Density and mean nearest-neighbour distance for a set of crystals of space group Pm

For 13 crystals of space group Pm, the density and mean nearest-neighbour distance were calculated with r2SCAN using GPAW. The results are collected in the following table. The mean atomic mass listed in the table is not a calculated result. It follows directly from the chemical formula.

| crystal | mean atomic mass (u) | density (g/cm³) | mean nearest-neighbour distance (Å) |
|---|---|---|---|
| Ta3WSi2Ge2 | 116.0 | 11.96 | 2.593 |
| ZrTa3Si3Ge | 98.9 | 10.23 | 2.532 |
| Ti3TaNbRu5 | 92.3 | 10.22 | 2.673 |
| Ta2W2Si5Ge3 | 90.7 | 10.33 | 2.664 |
| AlGaIn2SbAs3 | 84.1 | 5.16 | 2.547 |
| TaNbW2Si6Ge2 | 79.6 | 9.17 | 2.641 |
| NbWCN | 75.7 | 10.90 | 2.037 |
| Zr2HfNiSi4 | 66.5 | 6.63 | 2.484 |
| Al2RhRu | 64.5 | 8.05 | 2.571 |
| Ni2Pd2Si3Ge | 60.9 | 7.32 | 2.362 |
| Ge5Sn2C5 | 55.1 | 5.79 | 1.955 |
| Ti3PdSi4 | 45.3 | 5.06 | 2.466 |
| AlIn2BN4 | 40.4 | 5.92 | 1.799 |

In most cases, a crystal with a higher density also has a higher mean atomic mass. The tendency does not hold for Al2RhRu and AlGaIn2SbAs3. Although the density of Al2RhRu is higher (8.05 g/cm³, compared with 5.16 g/cm³), its mean atomic mass of 64.5 u is lower than the 84.1 u of AlGaIn2SbAs3. The volume per atom of AlGaIn2SbAs3 is 27.052 Å³, whereas that of Al2RhRu is 13.303 Å³. This difference accounts for AlGaIn2SbAs3 being the less dense crystal, even though its atoms are heavier. The mean density is 10.38 g/cm³ among the 5 crystals that contain tantalum and 6.85 g/cm³ among those that do not. Ta3WSi2Ge2 shows the highest density, 11.96 g/cm³, whereas Ti3PdSi4 shows the lowest, 5.06 g/cm³.